### Computed substitution energy, density of states near the Fermi level and change in volume per atom of point defects in crystals that contain tellurium

The table below lists substitution energy, density of states near the Fermi level and change in volume per atom for 9 point defects in crystals that contain tellurium. These are calculated values, obtained with r2SCAN+D3(BJ) using the unnamed code.

| crystal | crystal structure | defect | substitution energy (eV) | DOS within 0.4 eV of the Fermi level (states/eV per atom) | change in volume (%) |
|---|---|---|---|---|---|
| TiTe2 | CdI2 type | In-doped, cell of 27 atoms | 2.3 | 0.440 | 2.79 |
| W2Mo2Te5Se3 | Pm | Bi-doped, cell of 24 atoms | 1.2 | 0.333 | −0.44 |
| Hf4TaTe4S6 | P-3m1 | Cl-doped, cell of 60 atoms | −1.3 | 0.339 | −0.69 |
| ZrSnTe4 | P-3m1 | Al-doped, cell of 24 atoms | −0.5 | 0.336 | −1.88 |
| HfTe2 | CdI2 type | As-doped, cell of 27 atoms | 0.8 | 0.182 | −1.82 |
| ZrTe2 | CdI2 type | Bi-doped, cell of 27 atoms | 1.7 | 0.283 | −0.96 |
| Hf2TeSeS2 | P3m1 | Y-doped, cell of 24 atoms | −0.4 | 0.205 | 0.54 |
| In3Te4 | R-3m | Pb-doped, cell of 28 atoms | 0.2 | 0.208 | 1.15 |
| Hf3Te4S2 | P3m1 | I-doped, cell of 36 atoms | −0.3 | 0.251 | −0.28 |

Comparing the density of states near the Fermi level with the change in volume per atom across the table, no obvious trend shows up. Averaged over the 4 entries that contain hafnium, the density of states near the Fermi level is 0.244 states/eV per atom, compared with 0.320 states/eV per atom for the remaining ones. Looking at the density of states near the Fermi level, the range runs from 0.182 states/eV per atom for As-doped HfTe2 up to 0.440 states/eV per atom for In-doped TiTe2. The defect energies are for neutral defects, with atoms exchanged with the pure elements.